# Table of band gap and density: crystals that contain bromine

Below are the band gap and density for 16 crystals that contain bromine. All values are my own calculations, done with PW91 in SIESTA 5.4.2.

| crystal | structure | band gap (eV) | density (g/cm³) |
|---|---|---|---|
| Ta2Br | C2/m | 0.00 | 12.442 |
| Na3BrO | Pm-3m | 1.98 | 2.774 |
| Cs5RbBr6 | P2/m | 4.37 | 4.223 |
| AgBr | rock salt | 0.92 | 6.242 |
| Ni2BrN | P3m1 | 0.00 | 5.992 |
| Na6BrClO2 | Fm-3m | 2.05 | 2.455 |
| CaBr2 | Pnnm | 4.56 | 3.303 |
| BaSbBr | Fdd2 | 0.00 | 4.697 |
| Hg2AsBr | R3m | 0.00 | 7.422 |
| ScV2BrN2 | P-6m2 | 0.00 | 5.339 |
| KAgBr2 | P-3m1 | 2.37 | 4.171 |
| LiBr | rock salt | 4.91 | 3.405 |
| CsHgBr3 | cubic perovskite | 0.00 | 5.175 |
| SrHgPBr | Pmm2 | 0.81 | 5.388 |
| WBrO2 | P4/mmm | 0.00 | 6.415 |
| Cs2Pb2Br3Cl3 | P-4m2 | 1.99 | 4.154 |

- On the whole, the band gap is smaller where the density is higher.
- AgBr and BaSbBr go against this. AgBr has the higher density of the two, 6.242 g/cm³ compared with 4.697 g/cm³, but its band gap, 0.92 eV, is larger than the 0.00 eV of BaSbBr.
- Likewise, Cs5RbBr6 does not follow the trend when set against Na3BrO: with 4.223 g/cm³ its density is higher than the 2.774 g/cm³ of Na3BrO, and still its band gap is larger (4.37 eV vs. 1.98 eV).
- The density is almost equal for Cs5RbBr6 and Cs2Pb2Br3Cl3, 4.223 g/cm³ against 4.154 g/cm³, yet the band gap differs clearly, 4.37 eV against 1.99 eV.

PW91 usually underestimates band gaps compared with measurement.